## Computed change in volume per atom and distance to the site's neighbours of point defects in crystals that contain rhenium

Here we turn to 15 point defects in crystals that contain rhenium. Their change in volume per atom and distance to the site's neighbours, as listed in the table, come from calculations with PBEsol performed in the unnamed code.

| crystal | crystal structure | defect | change in volume (%) | mean distance to neighbours (Å) |
|---|---|---|---|---|
| NaInRe2O8 | I-4 | N-doped, cell of 24 atoms | -13.286 | 1.738 |
| Sr2VReO6 | Fm-3m | 16.7% N | -0.074 | 1.853 |
| ReO3 | P6_322 | Nb-doped, +1.5% biaxial strain in the (0001) plane, cell of 24 atoms | 1.436 | 1.972 |
| Re3MoO12 | P4/mmm | F-doped, cell of 32 atoms | 0.477 | 1.976 |
| ReWO6 | Pmma | 4.17% As | 1.997 | 2.091 |
| CrReO4 | P-43m | Bi-doped, cell of 48 atoms | 3.269 | 2.381 |
| ThReB4 | Cmmm | Fe-doped, cell of 24 atoms | -1.517 | 2.395 |
| TiReSi | P-62m | Ag-doped, cell of 27 atoms | 0.933 | 2.489 |
| Fe3Re | P6_3/mmc | 25% Cd | 3.347 | 2.574 |
| Re3MoTe4S4 | R3m | Sb-doped, cell of 48 atoms | 3.064 | 2.633 |
| ReMoTe2S2 | Imm2 | 25% Sb | 1.833 | 2.672 |
| ReW6 | C2/m | Cr-doped, cell of 28 atoms | -0.624 | 2.687 |
| Re | hcp | Mo-doped, cell of 36 atoms | 0.188 | 2.758 |
| ZrReSi | P-62m | Sc-doped, cell of 27 atoms | -0.179 | 2.847 |
| Re3SnTe4S4 | R3m | Bi-doped, cell of 48 atoms | 0.604 | 2.887 |

Ordering the crystals by change in volume per atom does not bring any clear order into their values of distance to the site's neighbours. No crystal in the table exceeds Fe3Re with 25% Cd in change in volume per atom (3.347 %), and none falls below N-doped NaInRe2O8 (-13.286 %).